Results for crystals of space group Amm2 that contain phosphorus: lattice parameter a and lattice parameter b

The table lists 10 crystals of space group Amm2 that contain phosphorus with their lattice parameter a and lattice parameter b. All values were calculated with LDA in VASP 6.6.1.

```
crystal     a (Å)   b (Å)
In4P3N      3.954  7.9671
Ga3InAs2P2  3.969  7.9251
Ga4SbP3     3.931  7.8780
AlGa2InP4   3.899  7.7920
Al4AsP3     3.884  7.7681
Ga4AsP3     3.854  7.7084
Al2Ga2P3N   3.672  7.3681
Al4P3N      3.640  7.3486
Ga4P3N      3.654  7.3381
GaB3P2N2    3.043  6.0739
```

In general, a larger lattice parameter b goes with a larger lattice parameter a. An exception to the trend: In4P3N has a larger lattice parameter b than Ga3InAs2P2 (7.9671 Å against 7.9251 Å), but a smaller lattice parameter a (3.954 Å against 3.969 Å).

Ga3InAs2P2 has the largest lattice parameter a in the table, 3.969 Å. GaB3P2N2 has the smallest, 3.043 Å. Consider the series Al4P3N 3.640 Å, Ga4P3N 3.654 Å, In4P3N 3.954 Å. One element moves down its group, and the lattice parameter a goes up each time. Not every crystal here is known to exist. Some are only hypothetical, and the calculations cannot tell which can be made.